Films that contain copper, calculated density of states near the Fermi level and mean nearest-neighbour distance

For 8 films that contain copper, density of states near the Fermi level and mean nearest-neighbour distance were calculated with PBE+D3 using CP2K 2026.2. The results are listed below.

\begin{tabular}{lrrrr}
\hline
crystal & crystal structure & film & DOS within 0.2 eV of the Fermi level (states/eV per atom) & mean nearest-neighbour distance (Å) \\
\hline
CuAuSnSb(10-10) & – & 8 Å, Sb at the surface & 0.45 & 2.6529 \\
CuBi(11-20) & NiAs type & 4.3 Å & 0.30 & 2.5920 \\
Cu2SeBr(11-20) & R3m & 3.9 Å & 1.01 & 2.3294 \\
MgCuO2(001) & – & 8 Å, Cu at the surface & 0.45 & 2.0814 \\
CuAuSn2(10-10) & – & 8 Å, Sn at the surface & 0.61 & 2.6677 \\
CuAgAuSn(10-10) & – & 8 Å, Ag at the surface & 0.36 & 2.6205 \\
InCuAuSn(10-10) & – & 8 Å, In at the surface & 0.36 & 2.6787 \\
CuBiTeO(100) & P4/nmm & 4.0 Å & 0.14 & 2.3037 \\
\hline
\end{tabular}

Of all entries, InCuAuSn(10-10) shows the largest mean nearest-neighbour distance and MgCuO2(001) the smallest: 2.6787 Å against 2.0814 Å. Knowing density of states near the Fermi level gives no clear indication of mean nearest-neighbour distance for these crystals.